The table lists the minimum optical phonon frequency, elastic constant C44 and shear modulus of 8 crystals that contain vanadium, calculated with PET-MAD-S 1.6 in UPET. Note on the mass column: these values follow from the formulas and are not calculated results.

| crystal | structure | min. optical phonon at Γ (cm⁻¹) | C44 (GPa) | shear modulus (GPa) | mean atomic mass (u) |
|---|---|---|---|---|---|
| V3InCu3Pd | P4mm | 106 | 83.57 | 56.27 | 70.6 |
| Nb2V3C5 | I4/mmm | 95 | 109.22 | 149.64 | 39.9 |
| V6CN2 | P312 | 165 | 141.68 | 126.67 | 38.4 |
| Zr4VC5 | R-3m | 109 | 170.39 | 159.26 | 47.6 |
| Hf2Nb2VC5 | R3m | 92 | 191.72 | 171.05 | 65.4 |
| ZrV3C4 | R-3m | 142 | 196.15 | 169.24 | 36.5 |
| V3WP4 | P-3m1 | 110 | 196.55 | 129.19 | 57.6 |
| VN | WC type | 576 | 240.83 | 259.65 | 32.5 |

On the whole, the elastic constant C44 and the shear modulus rise together: where the elastic constant C44 is higher, the shear modulus is mostly higher too. An exception can be seen in V3WP4 and Zr4VC5. With an elastic constant C44 of 196.55 GPa against 170.39 GPa, V3WP4 has the higher elastic constant C44, and still its shear modulus is lower: 129.19 GPa against 159.26 GPa for Zr4VC5. The elastic constant C44 ranges from 83.57 GPa for V3InCu3Pd to 240.83 GPa for VN.